## Band gaps of crystals of space group R3m

The table below holds 10 crystals of space group R3m. Its columns give the band gaps. The values come from calculations with rSCAN in GPAW. These calculations use structures that were relaxed with PBE. Note the difference in origin: the mean atomic mass is set by the formula, while the other values are calculated.

| crystal | band gap (eV) | mean atomic mass (u) |
|---|---|---|
| SnGeSiC | 0.0 | 57.86 |
| TaCu3Se3S | 1.8 | 80.07 |
| Al2O3 | 4.8 | 20.39 |
| ZnCdSeS | 1.5 | 72.21 |
| Cu3TeS3Cl | 0.9 | 56.23 |
| Ga2In2AsP3 | 0.4 | 67.12 |
| Si3C | 0.0 | 24.07 |
| InBP2 | 0.2 | 46.89 |
| In2SbP | 0.0 | 95.59 |
| AlGaSbP | 0.0 | 62.36 |

The 4 crystals that contain phosphorus have a mean band gap of 0.2 eV. The others have a mean of 1.5 eV. For these crystals, the band gap and the mean atomic mass appear unrelated.